### A table of band gaps for crystals of space group P-4m2

We calculated the band gaps of 6 crystals of space group P-4m2 with WC. The calculations used SIESTA 5.4.2. The table gives the results. Before these calculations, all structures had been relaxed with LDA. The mean atomic mass is not a calculated result. It follows from the formula.

| crystal | mean atomic mass (u) | band gap (eV) |
|---|---|---|
| La2CoAuSb4 | 128 | 0.0 |
| Ni2PtSi3 | 66 | 0.0 |
| MnCoNi3Pt3 | 109 | 0.0 |
| LaTaO4 | 64 | 1.9 |
| YTaO4 | 56 | 2.3 |
| ScTaO4 | 48 | 2.5 |

Consider ScTaO4 2.5 eV, YTaO4 2.3 eV, LaTaO4 1.9 eV. Here one element is replaced by the next one down its group. Each step lowers the band gap. A trend links the two properties. When the mean atomic mass is higher, the band gap is usually smaller. With WC, calculated band gaps usually fall below measured values.